On the lattice parameter a, effective electron mass, effective hole mass and formation energy of crystals of space group I4mm that contain nitrogen

For 6 crystals of space group I4mm that contain nitrogen we list here the lattice parameter a, effective electron mass, effective hole mass and formation energy, which were obtained from calculations with r2SCAN, carried out in VASP. Whether all of these crystals can be made is not something these calculations can tell, and several of them are known only on paper.

```
crystal     a (Å)  electron mass (mₑ)  hole mass (mₑ)  formation energy (eV/atom)
YScInN3      3.33               0.336             0.4                       −1.34
Sc3AlGaN5    3.11               0.281             0.3                       −1.55
Sc4AlIn2N7   3.19               0.292             0.6                       −1.37
HfGeN2O      3.82               0.199             0.6                       −1.35
AlGaInN3     2.94               0.497             0.7                       −0.41
Sc4GaIn2N7   3.21               0.297             0.8                       −1.23
```

A tendency can be seen between the two properties, in that a higher formation energy usually comes with a larger effective electron mass. Compare HfGeN2O and Sc3AlGaN5. Although the formation energy of HfGeN2O is higher (−1.35 eV/atom against −1.55 eV/atom), its effective electron mass (0.199 mₑ) is smaller than the 0.281 mₑ of Sc3AlGaN5. Among these crystals the formation energy is highest for AlGaInN3, at −0.41 eV/atom, and lowest for Sc3AlGaN5, at −1.55 eV/atom. With respect to formation energy, YScInN3 and HfGeN2O are almost alike, at −1.34 eV/atom and −1.35 eV/atom, yet the effective electron mass is 0.336 mₑ for the one and 0.199 mₑ for the other.